# Crystals of space group P2_1/m that contain nitrogen: effective electron mass, lattice parameter a and lattice parameter b

Calculations with PBE in GPAW 26.7.0 provide the effective electron mass, lattice parameter a and lattice parameter b of the 7 crystals of space group P2_1/m that contain nitrogen gathered in the table below.

| crystal | electron mass (mₑ) | a (Å) | b (Å) |
|---|---|---|---|
| Si2GeN4 | 0.43 | 7.813 | 2.99 |
| Ge2SiN4 | 0.33 | 7.969 | 3.06 |
| Ge2SnN4 | 0.17 | 8.368 | 3.23 |
| GeSn2N4 | 0.11 | 8.621 | 3.34 |
| Hf2GeN4 | 0.42 | 8.025 | 3.40 |
| BaCNClO | 0.79 | 5.589 | 4.54 |
| BaTeCNCl | 1.64 | 6.061 | 4.68 |

A tendency can be seen between the two properties, in that a larger lattice parameter a usually comes with a smaller effective electron mass. The tendency does not hold everywhere. Compared with Ge2SiN4, Hf2GeN4 has the larger lattice parameter a (8.025 Å against 7.969 Å) but an effective electron mass that is larger, 0.42 mₑ against 0.33 mₑ. The lattice parameters a range from 5.589 Å for BaCNClO up to 8.621 Å for GeSn2N4.